Computed distance to the site's neighbours and change in volume per atom for point defects in crystals that contain antimony

The table lists distance to the site's neighbours and change in volume per atom for 12 point defects in crystals that contain antimony. We compute all values with PBE+D3(BJ) in VASP.

\begin{tabular}{lrrrr}
\hline
crystal & crystal structure & defect & mean distance to neighbours (Å) & change in volume (\%) \\
\hline
Sb2Te3 & R-3m & 25\% Mg & 2.9281 & -4.73 \\
Sb2TeSe2 & R-3m & As-doped, cell of 35 atoms & 2.9394 & -1.74 \\
BiSb3Se6 & R3m & 4.17\% P & 2.7203 & -1.51 \\
In3SbSe4S2 & Cm & 8.33\% As & 2.7233 & -1.36 \\
Bi2Sb2Se3S3 & R3m & As-doped, cell of 30 atoms & 2.9380 & -1.22 \\
Sb2S3 & Pnma & 8.33\% P & 2.6046 & -1.12 \\
InSb3Te3Se3 & R3m & 16.7\% Sn & 2.9326 & -0.73 \\
NbSbS4 & P-6m2 & 25\% W & 2.4431 & -0.59 \\
Sb2SeSI2 & Pmn2\_1 & Cd-doped, cell of 24 atoms & 2.7180 & -0.23 \\
SbTe & P-3m1 & 4.17\% Bi & 2.9994 & 0.48 \\
SbSeI & Pnma & 12.5\% Pb & 3.0938 & 0.69 \\
Sb4Te3Se3 & C2/m & 16.7\% Cl & 2.9223 & 1.72 \\
\hline
\end{tabular}

For this set, knowing the change in volume per atom tells us little about the distance to the site's neighbours. The change in volume per atom is largest for Sb4Te3Se3 with 16.7% Cl (1.72 %) and smallest for Sb2Te3 with 25% Mg (-4.73 %).